For 6 crystals of space group P6/mmm that contain tin, the table gives the net spin moment per atom and formation energy that VASP 6.6.1 yields at the PBE level. The formula alone fixes the mean atomic mass, so the calculations do not affect it.

| crystal | net moment per atom (μB) | formation energy (eV/atom) | mean atomic mass (u) |
|---|---|---|---|
| LuCo6Sn6 | 0.001 | -0.145 | 95.45 |
| SrFe2Sn9 | 0.363 | -0.002 | 105.64 |
| AlNi6Sn6 | 0.000 | -0.112 | 83.95 |
| YMn6Si2Ge2Sn2 | 0.905 | -0.255 | 65.95 |
| Mn6ZnSn6 | 1.136 | 0.067 | 85.17 |
| ScV6Sn6 | 0.000 | -0.203 | 81.76 |

Where the formation energy is higher, the mean atomic mass is usually higher too. AlNi6Sn6 and LuCo6Sn6 run against this tendency: AlNi6Sn6 has the higher formation energy of the two (-0.112 eV/atom against -0.145 eV/atom), yet its mean atomic mass, 83.95 u, is lower than that of LuCo6Sn6, 95.45 u. At 0.067 eV/atom, the formation energy of Mn6ZnSn6 exceeds that of every other crystal here, and at -0.255 eV/atom, the formation energy of YMn6Si2Ge2Sn2 falls below all the rest.